We calculate the volume per atom, density and maximum zone-centre phonon frequency without LO shift of 13 crystals of two elements with vdW-DF3-opt1, using Quantum ESPRESSO 7.5, and collect the values in the table below.

| crystal | structure | volume per atom (Å³) | density (g/cm³) | max. phonon at Γ, no LO shift (cm⁻¹) |
|---|---|---|---|---|
| CaC2 | C2/m | 15.616 | 2.272 | 1895 |
| SrC2 | C2/m | 18.693 | 3.306 | 1886 |
| BaC2 | C2/m | 22.629 | 3.947 | 1864 |
| SiO2 | Pa-3 | 7.431 | 4.476 | 804 |
| SiTe2 | Ibam | 32.847 | 4.774 | 392 |
| TiS | NiAs type | 14.485 | 4.581 | 356 |
| CaF2 | fluorite | 13.238 | 3.265 | 328 |
| Pt2Si | antifluorite | 15.491 | 14.945 | 326 |
| Pd2Si | antifluorite | 15.333 | 8.697 | 318 |
| GaAs | zinc blende | 22.577 | 5.319 | 262 |
| Ti3Sn | Cu3Au type | 17.430 | 6.248 | 243 |
| HfSe2 | CdI2 type | 24.503 | 7.600 | 216 |
| TaPd | CsCl type | 16.446 | 14.508 | 89 |

On the whole, the maximum zone-centre phonon frequency without LO shift falls as the density rises, with some exceptions. The tendency does not hold for SiO2 and CaF2. With 4.476 g/cm³ against 3.265 g/cm³, SiO2 has the higher density, yet its maximum zone-centre phonon frequency without LO shift is higher: 804 cm⁻¹ against 328 cm⁻¹. Averaged over the 3 crystals that contain carbon, the maximum zone-centre phonon frequency without LO shift is 1882 cm⁻¹, compared with 333 cm⁻¹ for the rest.